### Volume per atom, minimum direct gap and effective electron mass of crystals that contain boron

The entries in the table are the volume per atom, minimum direct gap and effective electron mass of 11 crystals that contain boron, computed with PBEsol in VASP 6.6.1.

\begin{tabular}{lrrrr}
\hline
crystal & structure & volume per atom (Å³) & minimum direct gap (eV) & electron mass (mₑ) \\
\hline
Al3BAs2P2 & P3m1 & 19.4 & 0.58 & 0.159 \\
ScGa2BN4 & Pm & 10.6 & 2.52 & 0.284 \\
BP & zinc blende & 11.6 & 3.37 & 0.306 \\
Al3Ga2BN6 & Cm & 9.9 & 3.06 & 0.319 \\
GaB2As2P & P3m1 & 15.6 & 1.28 & 0.321 \\
B5P3N2 & Imm2 & 9.1 & 0.55 & 0.328 \\
Ca3BN3 & P4/mmm & 14.3 & 0.49 & 0.355 \\
AlInBN3 & P2\_1 & 9.9 & 2.51 & 0.370 \\
BaAl2B2O7 & R32 & 14.8 & 4.76 & 0.537 \\
InBN2 & R-3m & 8.8 & 0.69 & 1.104 \\
BNO4 & I-4 & 8.1 & 6.47 & 2.036 \\
\hline
\end{tabular}

The effective electron mass does not follow the minimum direct gap in any recognisable way here. The largest minimum direct gap in the table belongs to BNO4 (6.47 eV), the smallest to Ca3BN3 (0.49 eV). Whether each of these crystals can be made is a question these calculations do not answer, and some of them exist only on paper.